# Data brief: formation energy and minimum direct gap of crystals of space group P1 that contain sulfur

The table lists the formation energy and minimum direct gap of 19 crystals of space group P1 that contain sulfur, calculated with PBEsol in VASP 6.6.1. No calculation was needed for the mean atomic mass, which followed from the formula.

| crystal | formation energy (eV/atom) | minimum direct gap (eV) | mean atomic mass (u) |
|---|---|---|---|
| Pt8SeS7 | -0.417 | 0.273 | 117 |
| Ge6Te5S | -0.108 | 0.563 | 92 |
| GePbSeS3 | -0.136 | 0.667 | 76 |
| Hf2Sn2SeS7 | -0.872 | 0.320 | 75 |
| CdAg2HgAs2S6 | -0.216 | 1.294 | 73 |
| Zn2HgS3 | -0.453 | 1.014 | 71 |
| ZnAg2HgAs2S6 | -0.234 | 1.480 | 69 |
| GeSeS | -0.276 | 1.855 | 61 |
| GeSnSeS3 | -0.309 | 1.726 | 61 |
| AlGaIn2S6 | -0.698 | 1.447 | 52 |
| ZnBe2Cd3S6 | -0.766 | 1.922 | 51 |
| ScAlGa4In2S12 | -0.784 | 1.201 | 48 |
| SiSeS | -0.529 | 2.592 | 46 |
| SiGeSeS3 | -0.455 | 2.109 | 46 |
| ZrGe2S2O4 | -1.648 | 2.440 | 41 |
| Cs4H4Se3SO16 | -1.323 | 3.719 | 38 |
| TiGe2S2O4 | -1.550 | 2.365 | 36 |
| Na2H6SeSO10 | -1.304 | 3.925 | 16 |
| Li2H6SeSO10 | -1.315 | 4.057 | 15 |

Across the table, the minimum direct gap ranged from 0.273 eV for Pt8SeS7 to 4.057 eV for Li2H6SeSO10. Crystals with a larger minimum direct gap mostly had a lower mean atomic mass.

An exception appeared between GeSeS and ScAlGa4In2S12. The minimum direct gap was 1.855 eV for GeSeS and 1.201 eV for ScAlGa4In2S12, but the mean atomic mass was 61 u and 48 u, so the mean atomic mass of GeSeS was higher. For the 3 entries that contain hydrogen, the mean minimum direct gap came to 3.900 eV. For the others it came to 1.454 eV.